We ran LDA in the unnamed plane-wave code on 8 crystals that contain rhenium. What came out is the density, volume per atom and formation energy you see in the table. The mean atomic mass is just the formula, worked out. No calculation needed.

```
crystal     structure  density (g/cm³)  mean atomic mass (u)  volume per atom (Å³)  formation energy (eV/atom)
ReMoO6         P4/mnc            5.992                 47.27                13.100                     -2.1123
ReMoO6         P42_12            6.054                 47.27                12.965                     -2.1019
ReW2MoS8        P-6m2            7.403                 75.53                16.942                     -0.9015
NbReS4          P-6m2            6.510                 67.89                17.318                     -0.8748
Re3MoTe4S4        R3m            8.663                107.77                20.657                     -0.5565
Re3WTe4S4         R3m            9.246                115.09                20.669                     -0.5211
ReSnS4          P-6m2            6.326                 72.19                18.950                     -0.2929
Fe3ReGe8         C222            9.245                 77.90                13.992                     -0.1100
```

For the volume per atom, the two ends are Re3WTe4S4 at 20.669 Å³ and ReMoO6 (P42_12) at 12.965 Å³. Now compare the mean atomic mass with the volume per atom. A higher mean atomic mass mostly comes with a larger volume per atom. But look at Fe3ReGe8 and NbReS4. Fe3ReGe8 has the higher mean atomic mass, 77.90 u against 67.89 u. Yet its volume per atom is smaller: 13.992 Å³ against 17.318 Å³. Mean volume per atom: 18.907 Å³ for the 5 crystals that contain sulfur, 13.352 Å³ for the others.